**Calculated Young's modulus, longitudinal speed of sound and transverse speed of sound of crystals that contain sulfur**

The table that follows reports the Young's modulus, longitudinal speed of sound and transverse speed of sound of 18 crystals that contain sulfur, each calculated with PBEsol in VASP 6.6.1.

| crystal | structure | Young's modulus (GPa) | longitudinal speed of sound (km/s) | transverse speed of sound (km/s) |
|---|---|---|---|---|
| Mg2Hg2SeS3 | Fmm2 | 44 | 3.84 | 1.7 |
| MgZn2CdS4 | R3m | 63 | 5.07 | 2.5 |
| Hg3SeS2 | Imm2 | 42 | 3.16 | 1.4 |
| SnS | Pnma | 61 | 3.66 | 2.1 |
| Na4Mg2SeS3 | Fmm2 | 32 | 4.57 | 2.5 |
| GaInAg2S4 | I-4 | 51 | 4.34 | 2.0 |
| MgSiS3 | Cc | 36 | 4.53 | 2.5 |
| Ga2CuAsS2 | I-4m2 | 98 | 5.20 | 2.8 |
| Cd3Te2S | P3m1 | 40 | 3.42 | 1.6 |
| Zn2BeSe2S | Imm2 | 93 | 5.11 | 2.8 |
| MgZn2CdS4 | Pm | 64 | 5.07 | 2.5 |
| Cd2HgS3 | P3m1 | 47 | 3.82 | 1.7 |
| Zn4Te3S | Pmm2 | 67 | 4.04 | 2.2 |
| FeSeS | P2_12_12 | 275 | 6.91 | 4.3 |
| LuBS3 | R-3c | 75 | 4.92 | 2.5 |
| Li2NbAgS4 | P-42m | 21 | 3.16 | 1.8 |
| NbCu3SeS3 | R3m | 68 | 4.16 | 2.4 |
| SrWS4 | I4_1/a | 31 | 3.49 | 1.6 |

Of the entries, 3 crystals contain mercury, and their mean longitudinal speed of sound is 3.61 km/s, whereas the remaining crystals average 4.51 km/s. The longitudinal speed of sound and the transverse speed of sound largely move together, so a higher longitudinal speed of sound mostly comes with a higher transverse speed of sound. An exception is SrWS4: its longitudinal speed of sound is higher than that of Li2NbAgS4 (3.49 km/s against 3.16 km/s), yet its transverse speed of sound is lower (1.6 km/s against 1.8 km/s). The comparison of Mg2Hg2SeS3 with SnS departs from the tendency as well, since Mg2Hg2SeS3 has the higher longitudinal speed of sound, 3.84 km/s compared with 3.66 km/s, while its transverse speed of sound is lower, at 1.7 km/s against 2.1 km/s.